For 8 elemental crystals, the table gives the basal-plane product of resistivity and mean free path, elastic constant C13 and c-axis Drude plasma energy. The values come from calculations with PBEsol, carried out in GPAW 26.7.0.

| crystal | structure | basal-plane product of resistivity and mean free path (×10⁻¹⁶ Ω m²) | C13 (GPa) | c-axis Drude plasma energy (eV) |
|---|---|---|---|---|
| Ti | P6/mmm | 13.668 | 59.45 | 3.31 |
| Y | P6_3/mmc | 13.934 | 19.73 | 3.99 |
| Ti | hcp | 12.353 | 83.82 | 4.00 |
| Na | hcp | 13.928 | 3.26 | 6.05 |
| Cd | hcp | 12.478 | 39.43 | 8.77 |
| Tl | hcp | 12.010 | 30.74 | 8.82 |
| Ag | hcp | 7.943 | 81.30 | 9.06 |
| Os | hcp | 6.359 | 237.58 | 9.53 |

- On the whole, the crystals with the higher elastic constant C13 are those with the smaller basal-plane product of resistivity and mean free path.
- The tendency does not hold for Ti (P6/mmm) and Tl. Although the elastic constant C13 is higher for Ti (P6/mmm), at 59.45 GPa compared with 30.74 GPa, its basal-plane product of resistivity and mean free path of 13.668 ×10⁻¹⁶ Ω m² is larger than the 12.010 ×10⁻¹⁶ Ω m² of Tl.
- Among these crystals, Os reaches the highest elastic constant C13. The crystal with the lowest elastic constant C13 is Na.